### Table of ionisation energy, electron affinity and band gap for films with (11-20) faces that contain oxygen

This table gives calculated values of the ionisation energy, electron affinity and band gap for 9 films with (11-20) faces that contain oxygen. All values come from PBEsol calculations run in CP2K. The structures used here come from an earlier relaxation with r2SCAN, not with the method of the present calculations.

| crystal | crystal structure | film | ionisation energy (eV) | electron affinity (eV) | band gap (eV) |
|---|---|---|---|---|---|
| BaMgC2O6(11-20) | R-3m | 5.0 Å | 6.536 | 2.6 | 3.9 |
| RbSrCO3F(11-20) | P-6m2 | 10.5 Å | 5.211 | 1.6 | 3.6 |
| LiNbO3(11-20) | R3c | 5.1 Å | 6.394 | 2.8 | 3.6 |
| LaAlO3(11-20) | R-3c | 10.7 Å | 6.248 | 2.7 | 3.5 |
| MgZnO2(11-20) | P3m1 | 8.2 Å | 5.793 | 3.8 | 2.0 |
| LiSbO3(11-20) | R-3 | 5.2 Å | 7.098 | 5.2 | 1.9 |
| MgHfIn2O6(11-20) | P-3m1 | 7.0 Å | 5.924 | 4.1 | 1.8 |
| PdAs2O6(11-20) | P-31m | 4.9 Å | 7.305 | 5.8 | 1.5 |
| BaSrO2(11-20) | P-6m2 | 3.6 Å | 1.984 | 0.8 | 1.1 |

The ionisation energy ranges from 1.984 eV for BaSrO2(11-20) to 7.305 eV for PdAs2O6(11-20). On the whole, the ionisation energy rises with the electron affinity: where the electron affinity is larger, the ionisation energy is mostly higher too. One exception is MgZnO2(11-20), whose electron affinity of 3.8 eV is larger than the 2.6 eV of BaMgC2O6(11-20), whilst its ionisation energy, 5.793 eV, is lower than 6.536 eV.